For 6 crystals of space group I4mm, the table shows the lattice parameter a, Young's modulus and density. These were obtained from rigid-ion Morse calculations in LAMMPS.

| crystal | a (Å) | Young's modulus (GPa) | density (g/cm³) |
|---|---|---|---|
| Ba3SrZr2Sn2O12 | 5.881 | 246 | 6.45 |
| Sr3ZrTiO7 | 4.072 | 183 | 4.97 |
| Sr2CaTi2O7 | 3.870 | 180 | 4.60 |
| Sr3TiSnO7 | 3.986 | 173 | 5.43 |
| BaSrTiO4 | 3.926 | 128 | 5.47 |
| BaCaTiO4 | 3.876 | 117 | 4.92 |

As a tendency, the lattice parameter a is larger in crystals whose density is higher. This does not hold for every pair. Compare BaSrTiO4 with Sr3ZrTiO7. The density is higher for BaSrTiO4 (5.47 g/cm³) than for Sr3ZrTiO7 (4.97 g/cm³). Still, the lattice parameter a of BaSrTiO4 is smaller, at 3.926 Å against 4.072 Å. The density ranges from 4.60 g/cm³ for Sr2CaTi2O7 to 6.45 g/cm³ for Ba3SrZr2Sn2O12. Among the crystals, 3 contain barium. Their mean density is 5.61 g/cm³, against 5.00 g/cm³ for the rest.